## Shear modulus, elastic constant C44, Fermi velocity and density of crystals that contain lithium

Values of shear modulus, elastic constant C44, Fermi velocity and density for 20 crystals that contain lithium follow. They were calculated with r2SCAN in GPAW.

| crystal | shear modulus (GPa) | C44 (GPa) | mean Fermi velocity (×10⁵ m/s) | density (g/cm³) |
|---|---|---|---|---|
| LiTaRu2 (Heusler) | 69.5 | 63.78 | 4.3 | 11.48 |
| Li2CuSn (F-43m) | 37.2 | 58.73 | 10.2 | 5.27 |
| LiNi2Ge (Heusler) | 44.4 | 110.51 | 4.8 | 7.34 |
| LiSb (P4/mmm) | 16.6 | 4.02 | 13.8 | 4.92 |
| LiGa2Pt (Heusler) | 36.5 | 71.50 | 11.2 | 9.93 |
| Li2AlPd (F-43m) | 33.0 | 51.85 | 9.0 | 4.35 |
| LiPb (P4/mmm) | 13.7 | 16.50 | 14.1 | 7.99 |
| LiAg2Sn (Heusler) | 19.8 | 44.59 | 12.3 | 7.79 |
| LiPd2Ge (Heusler) | 30.0 | 70.01 | 7.7 | 8.83 |
| LiZn (Fd-3m) | 29.9 | 50.37 | 10.7 | 4.22 |
| Li2Zn (P6/mmm) | 18.8 | 9.84 | 9.2 | 2.89 |
| Li2InAg (Heusler) | 19.1 | 40.69 | 11.5 | 5.81 |
| LiAl (Fd-3m) | 40.3 | 60.71 | 5.3 | 1.75 |
| LiGa2Ir (Heusler) | 43.8 | 91.54 | 8.8 | 10.24 |
| LiZn (CsCl type) | 18.3 | 50.94 | 11.2 | 4.21 |
| Li2InAg (F-43m) | 21.4 | 40.13 | 10.8 | 5.58 |
| LiGa2Au (Heusler) | 13.5 | 38.56 | 11.2 | 9.00 |
| LiPd2Sn (Heusler) | 25.8 | 58.80 | 9.2 | 8.96 |
| Li2AgSn (Heusler) | 17.6 | 44.84 | 10.9 | 5.82 |
| LiGa2Co (Heusler) | 59.5 | 103.35 | 5.9 | 6.90 |

A higher elastic constant C44 tends to go with a higher shear modulus, with some exceptions. The trend does not hold for LiZn (CsCl type) and Li2InAg (F-43m). LiZn (CsCl type) has the higher elastic constant C44, 50.94 GPa against 40.13 GPa, but its shear modulus is lower, 18.3 GPa against 21.4 GPa.